Calculations with PBEsol in VASP were carried out for 10 crystals of space group P4/mmm, and the resulting density and volume per atom are collected in the table. Unlike the other columns, the mean atomic mass is taken from the formula rather than from the calculations.

```json
[
  {"crystal": "CaPdI4", "density (g/cm³)": 4.45, "mean atomic mass (u)": 109, "volume per atom (Å³)": 40.65},
  {"crystal": "NaLu", "density (g/cm³)": 5.49, "mean atomic mass (u)": 99, "volume per atom (Å³)": 29.94},
  {"crystal": "TaNbO6", "density (g/cm³)": 5.09, "mean atomic mass (u)": 46, "volume per atom (Å³)": 15.07},
  {"crystal": "KScS2", "density (g/cm³)": 2.86, "mean atomic mass (u)": 37, "volume per atom (Å³)": 21.54},
  {"crystal": "Cu2O3", "density (g/cm³)": 5.23, "mean atomic mass (u)": 35, "volume per atom (Å³)": 11.12},
  {"crystal": "CaBI5", "density (g/cm³)": 4.98, "mean atomic mass (u)": 98, "volume per atom (Å³)": 32.63},
  {"crystal": "O", "density (g/cm³)": 2.53, "mean atomic mass (u)": 16, "volume per atom (Å³)": 10.51},
  {"crystal": "CdPbCl4", "density (g/cm³)": 5.10, "mean atomic mass (u)": 77, "volume per atom (Å³)": 25.04},
  {"crystal": "Be", "density (g/cm³)": 1.40, "mean atomic mass (u)": 9, "volume per atom (Å³)": 10.73},
  {"crystal": "TiPd", "density (g/cm³)": 8.57, "mean atomic mass (u)": 77, "volume per atom (Å³)": 14.94}
]
```

Of all entries, CaPdI4 has the largest volume per atom, at 40.65 Å³, while O has the smallest volume per atom, at 10.51 Å³. A higher mean atomic mass mostly goes together with a larger volume per atom in this table. Exceptions exist, such as TiPd compared with KScS2. The mean atomic mass of TiPd (77 u) is higher than that of KScS2 (37 u), but its volume per atom (14.94 Å³) is smaller than 21.54 Å³. Of the crystals listed, 3 contain oxygen. Their mean volume per atom is 12.23 Å³, against 25.07 Å³ for the remainder.